## Ionisation energy, minimum direct gap and electron affinity computed for a set of films that contain germanium

This table collects calculated ionisation energy, minimum direct gap and electron affinity for 10 films that contain germanium, obtained with TPSS in VASP. Before these calculations, the structures were relaxed with PBEsol.

<table>
<tr><th>crystal</th><th>crystal structure</th><th>film</th><th>ionisation energy (eV)</th><th>minimum direct gap (eV)</th><th>electron affinity (eV)</th></tr>
<tr><td>GeSe2(010)</td><td>Fdd2</td><td>9.8 Å</td><td>5.7</td><td>1.2</td><td>4.5</td></tr>
<tr><td>SiGeO4(100)</td><td>P2_1</td><td>4.4 Å</td><td>8.4</td><td>4.4</td><td>4.1</td></tr>
<tr><td>Si3Ge2(110)</td><td>C2/m</td><td>7.7 Å, H-capped</td><td>4.9</td><td>1.8</td><td>3.3</td></tr>
<tr><td>Ge2TeS(010)</td><td>Cm</td><td>8.0 Å</td><td>4.8</td><td>0.9</td><td>4.0</td></tr>
<tr><td>TiGeO4(001)</td><td>P2_1/c</td><td>7.4 Å</td><td>6.6</td><td>2.1</td><td>4.6</td></tr>
<tr><td>SiGe3(10-10)</td><td>P6_3mc</td><td>13.7 Å, H-capped</td><td>4.4</td><td>0.7</td><td>3.7</td></tr>
<tr><td>GeSnTeSe(110)</td><td>P4mm</td><td>11.8 Å</td><td>4.3</td><td>0.7</td><td>3.7</td></tr>
<tr><td>GeSe(11-20)</td><td>R3m</td><td>15.7 Å</td><td>4.8</td><td>0.7</td><td>4.2</td></tr>
<tr><td>Y2HfGeO7(010)</td><td>Cm</td><td>13.9 Å</td><td>5.6</td><td>4.0</td><td>1.7</td></tr>
<tr><td>Ge4SnTe4Se(11-20)</td><td>R3m</td><td>6.3 Å</td><td>4.7</td><td>0.5</td><td>4.2</td></tr>
</table>

SiGeO4(100) has the largest minimum direct gap in the set, 4.4 eV, while Ge4SnTe4Se(11-20) has the smallest minimum direct gap, 0.5 eV. Crystals with a higher ionisation energy tend to have a larger minimum direct gap. Compared with GeSnTeSe(110), Ge4SnTe4Se(11-20) goes against the tendency. Its ionisation energy is higher (4.7 eV against 4.3 eV), but its minimum direct gap is smaller (0.5 eV against 0.7 eV). Averaged over the 3 crystals that contain oxygen, the minimum direct gap is 3.5 eV. The remaining crystals average 0.9 eV. A similar ionisation energy does not imply a similar minimum direct gap: GeSe2(010) and Y2HfGeO7(010) have ionisation energies of 5.7 eV and 5.6 eV but minimum direct gaps of 1.2 eV and 4.0 eV.